The table lists the work function and density of states near the Fermi level of 11 films with (001) faces, all calculated with PBE in GPAW. The calculations start from crystal structures that PBEsol has already relaxed.

```
crystal	crystal structure	film	work function (eV)	DOS within 0.2 eV of the Fermi level (states/eV per atom)
TiNb2(001)	–	10 Å, Ti at the surface	3.335	1.29
WMo(001)	Pmmm	6.7 Å	4.753	0.87
TiNbSi4(001)	–	8 Å, Nb at the surface	3.979	0.77
S(001)	Pm-3m	5.1 Å	5.271	0.69
Ti2N(001)	I4_1/amd	6.6 Å	3.507	0.68
TiN(001)	rock salt	4.2 Å	2.673	0.53
NiSi(001)	Pnma	13.8 Å	4.400	0.39
MoSi2(001)	I4/mmm	11.7 Å	4.448	0.34
BeAu(001)	P2_13	7.0 Å	4.269	0.25
Au(001)	fcc	16.3 Å	4.646	0.23
YP(001)	rock salt	22.4 Å	4.160	0.10
```

In this table, the density of states near the Fermi level and the work function show no clear relation. For S(001) and Ti2N(001), the density of states near the Fermi level is almost equal at 0.69 states/eV per atom and 0.68 states/eV per atom, whereas the work function comes to 5.271 eV and 3.507 eV. If we take the 4 crystals that contain titanium, their density of states near the Fermi level averages 0.82 states/eV per atom. The rest average 0.41 states/eV per atom. We find the highest density of states near the Fermi level for TiNb2(001), at 1.29 states/eV per atom, and the lowest density of states near the Fermi level for YP(001), at 0.10 states/eV per atom.